For 13 crystals of space group R3c that contain oxygen, the density, mean nearest-neighbour distance and lattice parameter c given here were obtained from MACE-MPA-0 calculations carried out with MACE 0.3.16. The mean atomic mass needs no calculation of the crystal and is obtained from the formula alone.

| crystal | density (g/cm³) | mean nearest-neighbour distance (Å) | mean atomic mass (u) | c (Å) |
|---|---|---|---|---|
| ZrMnO3 | 4.939 | 2.10 | 39 | 14.7858 |
| ScBiO3 | 7.037 | 2.12 | 60 | 14.7183 |
| TiRuO3 | 6.265 | 2.02 | 39 | 14.6893 |
| BiFeO3 | 7.911 | 2.06 | 63 | 14.2425 |
| AgNbO3 | 6.424 | 2.02 | 50 | 14.2231 |
| TiFeO3 | 4.567 | 1.92 | 30 | 14.0837 |
| NaNbO3 | 4.319 | 2.02 | 33 | 14.0311 |
| TiInO3 | 5.915 | 2.01 | 42 | 14.0205 |
| TiGaO3 | 5.209 | 1.96 | 33 | 13.9444 |
| LiTaO3 | 7.210 | 1.95 | 47 | 13.9394 |
| CrFeO3 | 4.946 | 1.99 | 31 | 13.7706 |
| AlBiO3 | 8.118 | 1.98 | 57 | 13.5981 |
| TiAlO3 | 4.241 | 1.90 | 25 | 13.3269 |

Of all the crystals in the table, ZrMnO3 shows the largest lattice parameter c (14.7858 Å) and TiAlO3 the smallest (13.3269 Å). The lattice parameter c and the mean nearest-neighbour distance tend to rise together: where the lattice parameter c is larger, the mean nearest-neighbour distance is mostly larger too. This is not without exceptions. TiFeO3, whose lattice parameter c of 14.0837 Å is larger than that of CrFeO3 (13.7706 Å), has a mean nearest-neighbour distance of 1.92 Å, which is smaller than the 1.99 Å of CrFeO3. The lattice parameter c increases step by step along the series TiAlO3 13.3269 Å, TiGaO3 13.9444 Å, TiInO3 14.0205 Å.